# Computed volume per atom and formation energy across crystals of space group R3m

This page gives calculated volume per atom and formation energy for 10 crystals of space group R3m. The calculations were done in VASP at the AM05 level.

```json
[
  {"crystal": "Ge2SnC", "volume per atom (Å³)": 19.471, "formation energy (eV/atom)": 0.4923},
  {"crystal": "Ge2PbC", "volume per atom (Å³)": 21.034, "formation energy (eV/atom)": 0.7107},
  {"crystal": "Hg4Te3Se", "volume per atom (Å³)": 33.584, "formation energy (eV/atom)": -0.1845},
  {"crystal": "Hf3VWC5", "volume per atom (Å³)": 10.981, "formation energy (eV/atom)": -0.6582},
  {"crystal": "Ge2Sn2Pb3C3", "volume per atom (Å³)": 21.952, "formation energy (eV/atom)": 0.9624},
  {"crystal": "In5Sb4As", "volume per atom (Å³)": 33.661, "formation energy (eV/atom)": -0.1062},
  {"crystal": "CdPbTeSe", "volume per atom (Å³)": 27.866, "formation energy (eV/atom)": -0.3866},
  {"crystal": "In5Sb4P", "volume per atom (Å³)": 33.002, "formation energy (eV/atom)": -0.0854},
  {"crystal": "Hf2Sn2Pb3C3", "volume per atom (Å³)": 21.111, "formation energy (eV/atom)": 0.9914},
  {"crystal": "Pb7Se3S4", "volume per atom (Å³)": 26.962, "formation energy (eV/atom)": -0.5201}
]
```

In terms of formation energy, Hf3VWC5 sits at the low end with -0.6582 eV/atom and Hf2Sn2Pb3C3 at the high end with 0.9914 eV/atom. We see no clear connection between the formation energy and the volume per atom here. Crystals that contain tin (3 of them) have a mean formation energy of 0.8154 eV/atom, compared with -0.1758 eV/atom for the others.